# The density, median optical transition energy and mean nearest-neighbour distance of crystals that contain phosphorus

This table collects calculated density, median optical transition energy and mean nearest-neighbour distance for 8 crystals that contain phosphorus. The calculations were carried out in VASP with r2SCAN. Unlike the other columns, the mean atomic mass comes straight from the formula rather than from the calculations.

<table>
<tr><th>crystal</th><th>structure</th><th>density (g/cm³)</th><th>median optical transition energy (eV)</th><th>mean atomic mass (u)</th><th>mean nearest-neighbour distance (Å)</th></tr>
<tr><td>BP</td><td>zinc blende</td><td>2.98</td><td>6.410</td><td>20.89</td><td>1.9624</td></tr>
<tr><td>Si2PN3</td><td>P2_1</td><td>3.30</td><td>6.758</td><td>21.53</td><td>1.6480</td></tr>
<tr><td>Al3B3SbP2N3</td><td>P31m</td><td>3.80</td><td>5.845</td><td>28.26</td><td>1.8012</td></tr>
<tr><td>BaSrP2O6</td><td>Cm</td><td>4.08</td><td>1.942</td><td>38.29</td><td>1.7599</td></tr>
<tr><td>Ca2Cu2AsP</td><td>P-6m2</td><td>4.52</td><td>3.039</td><td>52.19</td><td>2.5960</td></tr>
<tr><td>Ge2PN3</td><td>P2_1</td><td>4.94</td><td>4.921</td><td>36.38</td><td>1.6669</td></tr>
<tr><td>GePbP2</td><td>I-42d</td><td>5.93</td><td>2.481</td><td>85.44</td><td>2.4807</td></tr>
<tr><td>Sn2PN3</td><td>P2_1</td><td>6.38</td><td>2.956</td><td>51.74</td><td>1.7870</td></tr>
</table>

Of the crystals in the table, Si2PN3 has the highest median optical transition energy (6.758 eV) and BaSrP2O6 has the lowest median optical transition energy (1.942 eV). The data suggest that the median optical transition energy tends to decrease as the mean atomic mass increases, even if not every crystal follows this.

Ca2Cu2AsP goes against this. Its mean atomic mass is higher than that of BaSrP2O6 (52.19 u against 38.29 u), yet its median optical transition energy is higher (3.039 eV against 1.942 eV). Going down the group in the series Si2PN3 6.758 eV, Ge2PN3 4.921 eV, Sn2PN3 2.956 eV, the median optical transition energy goes down at every step. For the 4 crystals that contain nitrogen, the average median optical transition energy comes to 5.120 eV, against 3.468 eV for the remaining crystals.

Calculations of this kind do not show whether all of these crystals can actually be made, and some of them exist only on paper.